The table lists the basal-plane phonon-limited resistivity at 300 K and electron mean free path at 300 K of 17 crystals of three elements. All values were calculated with r2SCAN in the unnamed plane-wave code.

```
crystal             basal-plane phonon-limited resistivity at 300 K (μΩ cm)  electron mean free path at 300 K (nm)
Ti3GeC2 (P6_3/mmc)                                                     15.3                                    9.9
Ti2CN (P-6m2)                                                          39.6                                    7.3
V2InN (P6_3/mmc)                                                       41.4                                    2.3
Ti2TaSi2 (P4/mbm)                                                      21.7                                   10.3
V3MoN4 (P-6m2)                                                         12.0                                   16.7
Ti3VC4 (I4/mmm)                                                        33.2                                    4.8
MgTaPt2 (P4/mmm)                                                       11.2                                   17.0
TaVC2 (R3m)                                                            24.9                                    4.8
Ti2GeC (P6_3/mmc)                                                      17.1                                    7.4
AlGaRu2 (P4/mmm)                                                        8.6                                    7.4
HfTiN2 (R-3m)                                                          21.0                                    3.4
ZrTiN2 (P-6m2)                                                         31.0                                    7.9
V2GaC (R3m)                                                            14.4                                    6.7
TiCuW (P4/nmm)                                                         11.7                                    9.5
TiAlRu2 (P4/mmm)                                                       12.6                                   10.9
CaPt6B2 (P6/mmm)                                                        8.5                                   19.2
ZrMoN2 (P-6m2)                                                         64.2                                    3.0
```

The electron mean free path at 300 K is longest for CaPt6B2, at 19.2 nm, and shortest for V2InN, at 2.3 nm. The basal-plane phonon-limited resistivity at 300 K largely runs against the electron mean free path at 300 K. Crystals with a longer electron mean free path at 300 K mostly show a lower basal-plane phonon-limited resistivity at 300 K. An exception is Ti2TaSi2. Its electron mean free path at 300 K of 10.3 nm is longer than the 7.4 nm of AlGaRu2. Its basal-plane phonon-limited resistivity at 300 K of 21.7 μΩ cm is higher than the 8.6 μΩ cm of AlGaRu2. Ti2CN and Ti2GeC nearly match in electron mean free path at 300 K: 7.3 nm against 7.4 nm. In basal-plane phonon-limited resistivity at 300 K they do not: 39.6 μΩ cm against 17.1 μΩ cm.